**Minimum direct gaps in a set of crystals that contain sulfur**

For 7 crystals that contain sulfur, the minimum direct gaps were obtained from HSE06 calculations carried out with PySCF 2.15.1, and the results are collected in the following table. Before the calculations, the structures were relaxed with LDA. The mean atomic mass is not a result of the calculations but follows directly from the chemical formula.

```
crystal	minimum direct gap (eV)	mean atomic mass (u)
AgAuS (Cmcm)	0.85	112.3
Cd3TeS2 (P3m1)	0.57	88.2
In2Cu2Se3S (C2)	0.58	78.2
SnS2 (I-42d)	2.64	60.9
CdZnS2 (P-4m2)	2.37	60.5
GeS2 (I-42d)	3.72	45.6
SiS2 (I-42d)	3.88	30.7
```

At the upper end of the range of minimum direct gaps stands SiS2 with 3.88 eV, and at the lower end Cd3TeS2 with 0.57 eV. As a rule, those crystals whose minimum direct gap is larger have a mean atomic mass that is lower. Not every crystal fits. AgAuS has a larger minimum direct gap than Cd3TeS2 (0.85 eV against 0.57 eV), but a higher mean atomic mass (112.3 u against 88.2 u).